Calculated density of states near the Fermi level, volume per atom and Fermi velocity for crystals that contain palladium

For 11 crystals that contain palladium, the density of states near the Fermi level, volume per atom and Fermi velocity were calculated with r2SCAN+rVV10 using the unnamed code, and the results are collected in the table below. The mean atomic mass is not a result of the calculations. It follows directly from the chemical formula.

| crystal | DOS within 0.2 eV of the Fermi level (states/eV per atom) | mean atomic mass (u) | volume per atom (Å³) | mean Fermi velocity (×10⁵ m/s) |
|---|---|---|---|---|
| InCuPd2 (I4/mmm) | 0.2 | 97.80 | 15.02 | 10.8 |
| AgPd2Sn (Heusler) | 0.4 | 109.86 | 16.47 | 10.1 |
| CuAgPdSn (Pmmm) | 0.3 | 99.14 | 15.98 | 9.5 |
| LiPd2Sn (Heusler) | 0.4 | 84.62 | 15.38 | 9.3 |
| PdBi2 (I4/mmm) | 0.4 | 174.79 | 24.58 | 8.8 |
| Pd3Sn (I4/mmm) | 0.3 | 109.49 | 15.79 | 8.6 |
| LiPd (CsCl type) | 0.3 | 56.68 | 12.76 | 8.1 |
| ZnPdRuPb (P4mm) | 0.4 | 120.02 | 16.12 | 5.2 |
| CuPd (CsCl type) | 0.8 | 84.98 | 13.05 | 3.4 |
| Fe3Pd (Cu3Au type) | 0.9 | 68.49 | 12.88 | 3.2 |
| PdRuO2 (R-3m) | 0.8 | 59.87 | 11.33 | 3.1 |

As the mean atomic mass becomes higher, the volume per atom mostly becomes larger too, with some exceptions. The trend does not hold everywhere. Compare InCuPd2 and LiPd2Sn, with a mean atomic mass of 97.80 u and 84.62 u respectively. Although InCuPd2 has the higher mean atomic mass, its volume per atom of 15.02 Å³ is smaller than the 15.38 Å³ found for LiPd2Sn. At the top of the range for volume per atom is PdBi2, with 24.58 Å³. At the bottom is PdRuO2, with 11.33 Å³.